**Crystals of three elements, with computed bulk modulus, elastic constant C44, estimated Vickers hardness and elastic constant C33**

Listed below are the bulk modulus, elastic constant C44, estimated Vickers hardness and elastic constant C33 of 8 crystals of three elements. None of the values is taken from experiment: each was calculated with PET-MAD-S 1.6, with UPET used for the runs.

```
crystal,bulk modulus (GPa),C44 (GPa),estimated Vickers hardness (GPa),C33 (GPa)
GaInN2 (P3m1),158.45,63,11,316.78
Al3P2N (P3m1),97.38,53,8,241.78
Ga3SbAs2 (P3m1),58.25,33,6,123.90
GaInAs2 (P-4m2),58.24,42,5,88.18
Al7Sb6As (R3m),52.85,25,4,104.74
SiGe5N8 (I-4),219.70,171,18,313.49
In3SbAs2 (I-4m2),51.01,32,4,71.33
In4Sb3N (P-4m2),55.28,28,3,73.50
```

The bulk modulus ranges from 51.01 GPa for In3SbAs2 to 219.70 GPa for SiGe5N8. A tendency can be seen in the table: where the estimated Vickers hardness is higher, the bulk modulus is usually higher too.

An exception to this is found in In3SbAs2 and In4Sb3N. The estimated Vickers hardness of In3SbAs2 is higher (4 GPa against 3 GPa), yet its bulk modulus is lower, at 51.01 GPa compared with 55.28 GPa. The table may be divided into the 4 crystals that contain antimony and the others. The mean bulk modulus is 54.35 GPa in the first group and 133.44 GPa in the second.